Calculated outward shift of the neighbours and maximum shift of a host atom of point defects in crystals that contain nickel

Using Quantum ESPRESSO with PBEsol, I obtained the outward shift of the neighbours and maximum shift of a host atom of 6 point defects in crystals that contain nickel, listed in the table below.

| crystal | crystal structure | defect | mean outward shift of neighbours (Å) | max. shift of a host atom (Å) |
|---|---|---|---|---|
| AlNiCu | P3m1 | Al-on-Ni antisite, cell of 27 atoms | 0.0 | 0.072 |
| CdNiO2 | R-3m | Ni vacancy, cell of 31 atoms | 0.2 | 0.180 |
| RbNiCl3 | P6_3/mmc | Ni vacancy, cell of 29 atoms | 0.2 | 0.282 |
| KNiF3 | cubic perovskite | K vacancy, cell of 39 atoms | 0.1 | 0.064 |
| NiCu2 | Immm | Ni vacancy, cell of 26 atoms | 0.0 | 0.026 |
| MnFeNi6 | Fm-3m | Ni-on-Fe antisite, cell of 32 atoms | 0.0 | 0.004 |

The smallest maximum shift of a host atom in this set is that of the Ni-on-Fe antisite in MnFeNi6 (0.004 Å), and the largest is that of the Ni vacancy in RbNiCl3 (0.282 Å). As a rule, though with some exceptions, I find a larger outward shift of the neighbours for crystals whose maximum shift of a host atom is larger. For the Al-on-Ni antisite in AlNiCu and the K vacancy in KNiF3, the trend is reversed: the Al-on-Ni antisite in AlNiCu has the larger maximum shift of a host atom of the two (0.072 Å and 0.064 Å), but the outward shift of the neighbours of the Al-on-Ni antisite in AlNiCu (0.0 Å) is smaller than that of the K vacancy in KNiF3 (0.1 Å).